# A look at density of states near the Fermi level, change in volume per atom and substitution energy in palladium-doped crystals

The table below gathers 7 palladium-doped crystals and gives their density of states near the Fermi level, change in volume per atom and substitution energy, all calculated with PBEsol in the unnamed plane-wave code.

| crystal | crystal structure | defect | DOS within 0.4 eV of the Fermi level (states/eV per atom) | change in volume (%) | substitution energy (eV) |
|---|---|---|---|---|---|
| BaPtSi3 | I4mm | Pd-doped, cell of 25 atoms | 0.3 | 0.1 | 0.6 |
| AlInIr6 | P4/mmm | Pd-doped, cell of 32 atoms | 1.0 | 0.1 | -0.6 |
| Nb | bcc | Pd-doped, cell of 32 atoms | 1.3 | -0.7 | -0.8 |
| Pt3Rh | P4/mmm | Pd-doped, +2.4% biaxial strain in the (001) plane, cell of 32 atoms | 1.6 | -0.1 | 0.0 |
| Ni3Si | Cu3Au type | Pd-doped, cell of 32 atoms | 0.6 | 1.6 | 0.4 |
| NbN | NiAs type | Pd-doped, cell of 36 atoms | 0.2 | 0.5 | 3.9 |
| AlRu | CsCl type | Pd-doped, cell of 32 atoms | 0.7 | 0.2 | -1.0 |

The highest density of states near the Fermi level in the table belongs to Pd-doped Pt3Rh, at 1.6 states/eV per atom, while Pd-doped NbN sits at the other end with 0.2 states/eV per atom. As a rule, crystals with a larger change in volume per atom here have a lower density of states near the Fermi level, though the pattern is not without exceptions. Pd-doped AlRu and Pd-doped BaPtSi3 go against the tendency: Pd-doped AlRu has the larger change in volume per atom of the two (0.2 % against 0.1 %), while its density of states near the Fermi level is higher (0.7 states/eV per atom against 0.3 states/eV per atom).

Here the defects carry no charge, and their energies are calculated for exchange of atoms with the pure elements.